Listed here are density and transverse speed of sound for 9 crystals of space group Pmn2_1. The values were obtained from calculations with SevenNet-l3i5 in SevenNet 0.13.0.

```
crystal     density (g/cm³)  transverse speed of sound (km/s)
PdPtGe2               11.03                             1.498
InNi2Bi               10.33                             1.544
NiRuGe2                8.74                             2.352
Pd2SiGe                8.17                             1.912
Cu2HgSiO4              6.92                             1.923
Cu2HgSiTe4             6.24                             1.649
Si2Ge3Sn               4.49                             2.537
Mg2GaAgS4              3.25                             2.399
SrCaH4                 2.72                             2.987
```

The density ranges from 2.72 g/cm³ for SrCaH4 to 11.03 g/cm³ for PdPtGe2. Crystals with a higher transverse speed of sound mostly have a lower density. Not all crystals follow this pattern. For NiRuGe2, the transverse speed of sound is 2.352 km/s and thus higher than the 1.649 km/s of Cu2HgSiTe4, while the density of NiRuGe2 (8.74 g/cm³) is higher than that of Cu2HgSiTe4 (6.24 g/cm³).